## Band gaps across crystals of space group P6_3mc that contain selenium

We calculated the band gaps for 8 crystals of space group P6_3mc that contain selenium, using PBEsol in GPAW, and collected the results in the table that follows. The starting point is a set of structures relaxed with PBE, a different method from the one behind these results. The mean atomic mass column is different from the others, since it comes straight from the formula rather than from any calculation.

| crystal | mean atomic mass (u) | band gap (eV) |
|---|---|---|
| Hg2SeS | 128.1 | 0.0 |
| MgHgSe2 | 95.7 | 0.2 |
| Cd2SeS | 84.0 | 0.5 |
| MgCdSe2 | 73.7 | 1.1 |
| Zn2SeS | 60.4 | 1.2 |
| MgZnSe2 | 61.9 | 1.4 |
| CdHSeCl | 57.0 | 1.7 |
| MgBeSe2 | 47.8 | 2.5 |

MgBeSe2 comes out with the largest band gap in the table, 2.5 eV, while Hg2SeS has the smallest, 0.0 eV. Looking across the table, a larger band gap tends to come with a lower mean atomic mass. Compare MgZnSe2 with Zn2SeS. The band gap is larger for MgZnSe2 (1.4 eV against 1.2 eV), but the mean atomic mass of MgZnSe2 is higher (61.9 u against 60.4 u). In MgZnSe2 1.4 eV, MgCdSe2 1.1 eV, MgHgSe2 0.2 eV, one element steps down its group while the rest stay put, and each step lowers the band gap.